GPAW 26.7.0 calculations at the r2SCAN level were carried out for 10 crystals that contain indium, and the resulting formation energy and density of states near the Fermi level are tabulated below. The mean atomic mass is not a result of the calculations but follows directly from the formula.

\begin{tabular}{lrrr}
\hline
crystal & mean atomic mass (u) & formation energy (eV/atom) & DOS within 0.2 eV of the Fermi level (states/eV per atom) \\
\hline
Sr2InPd2 (C2/c) & 101 & -0.7211 & 0.4 \\
In3Sb2N (P3m1) & 100 & 0.1571 & 0.2 \\
InCu2 (P6\_3/mmc) & 81 & 0.0431 & 0.2 \\
In4Ag5Sn (Cm) & 112 & 0.0206 & 0.3 \\
LaIn2 (Imma) & 123 & -0.6814 & 0.7 \\
In2BSb3 (Imm2) & 101 & 0.0812 & 0.0 \\
SrAl2InAs (P3m1) & 66 & -0.3813 & 0.4 \\
InB2Bi2As (Cm) & 105 & 0.4617 & 0.3 \\
GaIn3Te3Se (Cm) & 109 & -0.3802 & 0.4 \\
InCuSn2O6 (R3) & 51 & -1.5486 & 0.7 \\
\hline
\end{tabular}

Crystals with a higher formation energy tend to have a lower density of states near the Fermi level. An exception is formed by InB2Bi2As and InCu2: the formation energy of InB2Bi2As (0.4617 eV/atom) is higher than that of InCu2 (0.0431 eV/atom), yet its density of states near the Fermi level (0.3 states/eV per atom) is higher than that of InCu2 (0.2 states/eV per atom). The formation energy ranges from -1.5486 eV/atom for InCuSn2O6 to 0.4617 eV/atom for InB2Bi2As.